Computed maximum atomic spin moments of crystals of space group C2/m that contain oxygen

The following table gives the maximum atomic spin moments for 11 crystals of space group C2/m that contain oxygen. These values come from PBE calculations carried out in GPAW. No calculation enters the mean atomic mass, which is fixed by the chemical formula.

| crystal | max. spin moment of an atom (μB) | mean atomic mass (u) |
|---|---|---|
| V2MnO6 | 4.12 | 28.1 |
| Mn4HgO8 | 2.69 | 42.2 |
| Na2CoSnO4 | 2.52 | 36.0 |
| TiNb2VO8 | 1.75 | 34.4 |
| V2NiSnO8 | 1.57 | 33.9 |
| Ta2NiSnO8 | 1.61 | 55.6 |
| TaFeO4 | 3.98 | 50.1 |
| Ba3Ti3O8 | 0.43 | 48.8 |
| FeNiO2 | 3.34 | 36.6 |
| HfTi2NbO8 | 0.26 | 41.3 |
| Nb2NiSnO8 | 1.60 | 40.9 |

The maximum atomic spin moment spans from 0.26 μB for HfTi2NbO8 to 4.12 μB for V2MnO6. No systematic trend connects the mean atomic mass with the maximum atomic spin moment in the table. Crystals that contain titanium, 3 in number, have a mean maximum atomic spin moment of 0.81 μB, whereas the others have one of 2.68 μB.